## Values of elastic constant C11, bulk modulus and minimum direct gap in crystals of three elements

We computed the elastic constant C11, bulk modulus and minimum direct gap of 8 crystals of three elements at the PBEsol level in the unnamed code, and the table gathers the values.

| crystal | structure | C11 (GPa) | bulk modulus (GPa) | minimum direct gap (eV) |
|---|---|---|---|---|
| GaPO4 | I-4 | 56.80 | 25 | 5.1 |
| Zn3CdTe4 | P-43m | 65.60 | 48 | 1.0 |
| LiSbSe2 | R-3m | 90.28 | 43 | 0.5 |
| ZnIn2S4 | spinel | 101.57 | 77 | 1.4 |
| Ba3Lu2O6 | I4/mmm | 145.46 | 97 | 2.5 |
| HfSiS4 | I4_1/amd | 158.79 | 94 | 1.8 |
| Al5AsN4 | I-4 | 248.40 | 160 | 1.8 |
| B4PN3 | P-43m | 577.04 | 289 | 1.5 |

Crystals with a higher bulk modulus tend to have a higher elastic constant C11 as well, though not necessarily without exceptions. One exception is given by Zn3CdTe4 and LiSbSe2: the bulk modulus is higher for Zn3CdTe4 (48 GPa) than for LiSbSe2 (43 GPa), while the elastic constant C11 is lower for Zn3CdTe4 (65.60 GPa) than for LiSbSe2 (90.28 GPa). Of all the entries, B4PN3 reaches the highest elastic constant C11 (577.04 GPa), while GaPO4 has the lowest elastic constant C11 (56.80 GPa).